## Crystals that contain sulfur and their density, Poisson's ratio and formation energy

We calculated the density, Poisson's ratio and formation energy of 10 crystals that contain sulfur with PBEsol in VASP 6.6.1. The results are collected in the table below.

```
crystal       structure  density (g/cm³)  Poisson's ratio  formation energy (eV/atom)
Pt4Se3S           Pm-3m            12.70           0.3999                       -0.02
Zn2Cd2TeS3         P3m1             5.02           0.3503                       -0.54
MgZn2TeS2          P3m1             4.14           0.3214                       -0.82
Zn4TeSeS2          P3m1             5.00           0.3092                       -0.62
CuBSeS              P-4             5.08           0.2805                       -0.27
SrPb3S4           Pm-3m             6.71           0.2726                       -0.97
Sr3PbS4           Pm-3m             4.70           0.2540                       -1.79
HfTiS4              I-4             3.77           0.2386                       -1.12
BeS         zinc blende             2.41           0.2223                       -1.10
FeS2               Pa-3             5.27           0.1747                       -0.71
```

Pt4Se3S has the highest Poisson's ratio, 0.3999. FeS2 has the lowest, 0.1747. Crystals with a higher Poisson's ratio mostly have a higher formation energy as well. This is a tendency, not a strict rule. The tendency does not hold for Sr3PbS4 and FeS2. For Sr3PbS4, the Poisson's ratio is 0.2540 and the formation energy is -1.79 eV/atom. For FeS2, they are 0.1747 and -0.71 eV/atom. So Sr3PbS4 has the higher Poisson's ratio but the lower formation energy. MgZn2TeS2 and CuBSeS break the tendency too. The Poisson's ratio of MgZn2TeS2 is higher, at 0.3214 compared with 0.2805 for CuBSeS, but its formation energy is lower, at -0.82 eV/atom compared with -0.27 eV/atom. Split the table in two groups. The 3 crystals that contain selenium have a mean Poisson's ratio of 0.3299, and all others have a mean of 0.2620.